The band gaps tabulated here were calculated for 10 crystals of four elements. The calculations used HSE06@PBE and were run in GPAW. Each structure had already been relaxed with PBE, and these calculations were performed on the resulting geometries. Unlike the other columns, the mean atomic mass is taken from the formula rather than from the calculations.

```
crystal     structure  band gap (eV)  mean atomic mass (u)
La2BeP2Te       P-6m2          2.051                    79
ZrSnPb2O6        Amm2          3.390                    72
GaInBi2O6       P-6m2          2.336                    70
Rb2ZrWCl6       P-3m1          0.859                    66
Ba2ZrHfO6      P4/mmm          5.104                    64
Hg4B3SbO10         Cm          2.650                    62
Zn5CdSeS5        P3m1          2.184                    57
Al2GaInP4          Pm          2.079                    45
ZnGa4CdO8       F-43m          3.325                    42
RbLiSO           P3m1          2.083                    35
```

The mean atomic mass and the band gap do not appear to be related in any consistent way here.